Table of density and mean nearest-neighbour distance for crystals that contain silicon

Listed are 12 crystals that contain silicon and their density and mean nearest-neighbour distance. The calculations used MACE-MPA-0 and were carried out in MACE. The mean atomic mass is taken from the formula of each crystal. It is not a result of the calculations.

| crystal | density (g/cm³) | mean nearest-neighbour distance (Å) | mean atomic mass (u) |
|---|---|---|---|
| LaSi (Pnma) | 5.51 | 2.82 | 83.50 |
| Hf3PtSi4 (Pm) | 10.41 | 2.54 | 105.36 |
| Ge2SiN4 (P2_1/m) | 4.56 | 1.79 | 32.77 |
| SiGe3O8 (Immm) | 5.57 | 1.84 | 31.16 |
| CoPdSiGe (Pmn2_1) | 7.89 | 2.36 | 66.52 |
| Si3Ge5 (Pmm2) | 4.21 | 2.42 | 55.93 |
| FePdSi2 (P2_1) | 7.43 | 2.35 | 54.61 |
| Ti3Si (P4_2/n) | 4.39 | 2.57 | 42.92 |
| CaLi2Si2O6 (R-3) | 2.26 | 1.73 | 18.74 |
| NdMn6Si3Ge3 (P3m1) | 6.91 | 2.52 | 59.69 |
| YbSi (Cmcm) | 7.36 | 2.74 | 100.57 |
| YAlSi (Cmcm) | 4.07 | 2.74 | 47.99 |

There is a broad trend in the table. A larger mean nearest-neighbour distance tends to go with a higher mean atomic mass, though not in every case. Ti3Si and CoPdSiGe go against this. Although Ti3Si has the larger mean nearest-neighbour distance of the two (2.57 Å and 2.36 Å), its mean atomic mass of 42.92 u is lower than the 66.52 u of CoPdSiGe. Among these crystals, LaSi has the largest mean nearest-neighbour distance (2.82 Å) and CaLi2Si2O6 the smallest mean nearest-neighbour distance (1.73 Å). The mean nearest-neighbour distance alone does not settle the mean atomic mass. Hf3PtSi4 and Ti3Si are close in mean nearest-neighbour distance (2.54 Å, 2.57 Å) yet differ clearly in mean atomic mass (105.36 u, 42.92 u).